The following data cover 8 crystals that contain selenium. Their bulk modulus and Young's modulus were calculated with PET-OMat-S, using UPET 0.3.1.

```
crystal      structure  bulk modulus (GPa)  Young's modulus (GPa)
Ag2As2Se3S3         Cm                  17                   12.2
Cs5KZnSe4           Cc                  15                   18.8
Pb4Se5S3            Cm                  28                   36.4
Cd4Te2SeS           Pm                  40                   36.9
Mg3Hg3Se5S          Cm                  44                   40.5
Cd12TeSe2S9       P31m                  49                   44.2
Mg2Be2TeSe3        R3m                  49                   58.2
AlCdAsSe           R3m                  54                   67.3
```

Of the crystals listed, AlCdAsSe has the highest Young's modulus (67.3 GPa) and Ag2As2Se3S3 the lowest Young's modulus (12.2 GPa). On the whole, a higher bulk modulus goes with a higher Young's modulus.

The tendency does not hold for Ag2As2Se3S3 and Cs5KZnSe4. Here the crystal with the higher bulk modulus, Ag2As2Se3S3 (17 GPa against 15 GPa), has the lower Young's modulus (12.2 GPa against 18.8 GPa). Of the crystals listed, 3 contain cadmium. Their mean Young's modulus is 49.5 GPa, compared with 33.2 GPa for the others.